# Comparison of crystals of space group P1 that contain selenium by densities

Below are the densities of 8 crystals of space group P1 that contain selenium, obtained from PBE calculations in VASP. Unlike the other columns, the mean atomic mass comes from the formula, not from the calculations.

| crystal | density (g/cm³) | mean atomic mass (u) |
|---|---|---|
| Cd3TeSe2 | 5.39 | 104 |
| InSe2 | 6.17 | 91 |
| Ga2SnSe3 | 5.45 | 83 |
| Zn3Se2S | 4.76 | 64 |
| Zn4SeS3 | 4.30 | 55 |
| MgSe | 3.19 | 52 |
| ZnBe3Se | 4.08 | 34 |
| Mg7Se | 2.21 | 31 |

The density ranges from 2.21 g/cm³ for Mg7Se to 6.17 g/cm³ for InSe2. Ordered by density, the crystals fall roughly into the same order of mean atomic mass. The trend does not hold for InSe2 relative to Cd3TeSe2. The density is higher for InSe2 (6.17 g/cm³) than for Cd3TeSe2 (5.39 g/cm³), while the mean atomic mass is lower for InSe2 (91 u) than for Cd3TeSe2 (104 u). Cd3TeSe2 is less dense than InSe2 despite its heavier atoms, because those atoms take up more room, with a volume per atom of 32.0 Å³ against 24.5 Å³. Since density is mean atomic mass divided by volume per atom, this accounts for the difference.